# Table of films that contain arsenic with minimum direct gap and electron affinity

What follows is a table of 11 films that contain arsenic. The minimum direct gap and electron affinity in it were calculated at the PBE+D4 level with VASP 6.6.1. The crystal structures were relaxed beforehand with PBEsol, not with the method used for these values.

| crystal | crystal structure | film | minimum direct gap (eV) | electron affinity (eV) |
|---|---|---|---|---|
| LiInAsCl(11-20) | R3m | 4.2 Å | 2.194 | 3.178 |
| GaAlAs2(11-20) | P3m1 | 4.0 Å | 1.906 | 3.710 |
| GaInAsP(11-20) | P3m1 | 6.1 Å | 1.217 | 4.472 |
| GaAs(11-20) | wurtzite | 12.0 Å | 1.157 | 3.862 |
| In2AsP(11-20) | R3m | 8.4 Å | 1.098 | 3.944 |
| InAs(110) | – | 9 Å, As at the surface | 0.869 | 4.016 |
| In3Sb2As(010) | Imm2 | 6.8 Å | 0.694 | 4.453 |
| In2SbAs(110) | – | 9 Å, Sb at the surface | 0.643 | 3.782 |
| GaIn2SbAs2(11-20) | P3m1 | 6.5 Å | 0.561 | 4.500 |
| Ga3Sb2As(100) | I-4m2 | 8.4 Å | 0.445 | 4.077 |
| In2AsN(110) | – | 9 Å, N at the surface | 0.165 | 4.617 |

There is a general tendency for the electron affinity to be smaller when the minimum direct gap is larger, but it is a tendency, not a strict rule. Compare GaInAsP(11-20) with In2SbAs(110). Although GaInAsP(11-20) has the larger minimum direct gap, 1.217 eV against 0.643 eV, its electron affinity of 4.472 eV is larger than that of In2SbAs(110), 3.782 eV. If you sort by minimum direct gap, LiInAsCl(11-20) comes out on top with 2.194 eV and In2AsN(110) at the bottom with 0.165 eV. Splitting the table helps here: 4 crystals contain antimony, with a mean minimum direct gap of 0.586 eV, while the others average 1.229 eV.